## Crystals that contain carbon: calculated densities of states near the Fermi level

Calculations with SIESTA at the PBE level supply the densities of states near the Fermi level of the 12 crystals that contain carbon assembled in the table. All crystals were first relaxed at the r2SCAN level, and these structures were then used throughout. Mean atomic masses are included for reference and follow from the formulas rather than from any calculation.

```
crystal            mean atomic mass (u)  DOS within 0.2 eV of the Fermi level (states/eV per atom)
NaPt3C (P6/mmm)                  124.05                                                      0.208
ScNbCS (R3m)                      45.48                                                      0.301
Ti2Ta2NbC5 (Imm2)                 61.06                                                      0.328
Zr2SnC (P6_3/mmc)                 78.29                                                      0.400
HfNb2CN2 (P3m1)                   67.39                                                      0.408
Ta2NbV2C5 (Imm2)                  61.67                                                      0.446
Hf3Ta3C4 (P3m1)                  112.64                                                      0.456
Ti4Ru2CN (P-3m1)                  52.45                                                      0.516
Nb4V2C3 (C2/m)                    56.62                                                      0.550
Nb2SiC (Pmmn)                     56.48                                                      0.550
Ru2Mo2P3C (P3m1)                  62.37                                                      0.643
Zr2Nb4C3 (C2/m)                   65.57                                                      0.664
```

The densities of states near the Fermi level do not follow the mean atomic masses in any recognisable way across these crystals. Although the mean atomic masses of Ta2NbV2C5 (61.67 u) and Ru2Mo2P3C (62.37 u) are almost equal, their densities of states near the Fermi level differ markedly, at 0.446 states/eV per atom and 0.643 states/eV per atom.